Here are minimum optical phonon frequency, elastic constant C33, elastic constant C44 and density for 12 crystals of four elements. The calculations used PET-MAD-S 1.6 and were carried out in UPET 0.3.1.

```
crystal             min. optical phonon at Γ (cm⁻¹)  C33 (GPa)  C44 (GPa)  density (g/cm³)
Al2Ga4As3N3 (P3m1)                             46.1        202      51.75             5.10
TiTaZnPt (P4mm)                                78.5        224      46.03            12.74
Ca2WMoO8 (I-4)                                 97.1        130      35.02             5.19
GaIn6As5N2 (R3m)                               26.0        141      25.42             5.84
CdSnTeS (P4/mmm)                             −132.5        135      20.97             6.10
HgSnTeS (P4/mmm)                             −151.1        139      18.05             7.36
MgCdHgS3 (P3m1)                                27.5         89      14.10             4.85
K2HgSiSe4 (I-4)                                23.4         23      11.23             4.29
MgSnTeSe (P3m1)                                51.1         34      11.20             4.29
Cs3RbI2Br2 (R-3m)                              28.7         12       9.06             3.63
GaAgTeSe (P3m1)                                34.6         84       6.77             5.64
InB2Sb2As (I-4m2)                              37.4         72       3.61             5.73
```

The density ranges from 3.63 g/cm³ for Cs3RbI2Br2 to 12.74 g/cm³ for TiTaZnPt. Where the density is higher, the elastic constant C33 is usually higher too. CdSnTeS and Al2Ga4As3N3 run against this tendency. The density of CdSnTeS is higher, at 6.10 g/cm³ against 5.10 g/cm³. Yet its elastic constant C33 is lower, at 135 GPa against 202 GPa.

A negative value in the phonon table stands for an imaginary frequency. An imaginary frequency means the structure is not stable in this form.